The data cover 10 germanium-doped crystals that contain oxygen. Their distance to the site's neighbours, substitution energy and change in volume per atom were computed in UPET 0.3.1 at the PET-OMat-S+D3(BJ) level.

```
crystal    crystal structure                      defect  mean distance to neighbours (Å)  substitution energy (eV)  change in volume (%)
ZrHfSi2O8                I-4  Ge-doped, cell of 24 atoms                           1.7700                     3.260                 1.749
Li2SiO3               Cmc2_1  Ge-doped, cell of 36 atoms                           1.7729                     3.511                 1.490
AlGa2InO6                 R3  Ge-doped, cell of 40 atoms                           1.9392                     4.205                 0.679
GaAgO2                Pna2_1  Ge-doped, cell of 32 atoms                           1.7840                     0.519                −0.238
LaGaO3                  R-3c  Ge-doped, cell of 30 atoms                           1.9280                     1.257                −0.374
AlGaO3                   R3c  Ge-doped, cell of 40 atoms                           1.9415                     1.887                −0.430
LuAl2BiO6                 R3  Ge-doped, cell of 40 atoms                           2.2702                     1.185                −0.724
AlIn3O6                   R3  Ge-doped, cell of 40 atoms                           1.9957                     1.117                −1.162
ScZnInO4                 R3m  Ge-doped, cell of 28 atoms                           2.0148                     1.314                −1.803
In2O3                    R3m  Ge-doped, cell of 35 atoms                           1.8801                    −0.633                −2.052
```

- The distance to the site's neighbours and the change in volume per atom tend to move in opposite directions. Where the distance to the site's neighbours is larger, the change in volume per atom is mostly smaller.
- Ge-doped AlGaO3 and Ge-doped In2O3 form an exception. The distance to the site's neighbours of Ge-doped AlGaO3 is 1.9415 Å, against 1.8801 Å for Ge-doped In2O3. The change in volume per atom of Ge-doped AlGaO3 is −0.430 %, which is larger than the −2.052 % of Ge-doped In2O3.
- The 4 crystals that contain aluminium have a mean distance to the site's neighbours of 2.0366 Å. The other crystals have a mean of 1.8583 Å.

All defects are neutral. Their energies refer to atoms exchanged with the pure elements.